# Band gap and formation energy of crystals of space group P4mm that contain oxygen

Quantum ESPRESSO 7.5 calculations at the PBE level gave the band gap and formation energy of the 7 crystals of space group P4mm that contain oxygen listed here. The column for mean atomic mass is derived from the formula alone.

| crystal | band gap (eV) | formation energy (eV/atom) | mean atomic mass (u) |
|---|---|---|---|
| IrBiO3 | 0.0 | −0.564 | 90 |
| Co2SeI2O | 0.0 | −0.257 | 78 |
| BaSrTiRuO6 | 0.0 | −2.447 | 47 |
| BaTiO3 | 1.8 | −3.098 | 47 |
| SrTiO3 | 1.9 | −3.151 | 37 |
| CaTiO3 | 2.4 | −3.115 | 27 |
| MgTiO3 | 3.0 | −2.735 | 24 |

Series with one element replaced down its group: MgTiO3 3.0 eV, CaTiO3 2.4 eV, SrTiO3 1.9 eV, BaTiO3 1.8 eV. Each step lowers the band gap. Where the mean atomic mass is higher, the band gap is mostly smaller. PBE usually gives band gaps below the measured values.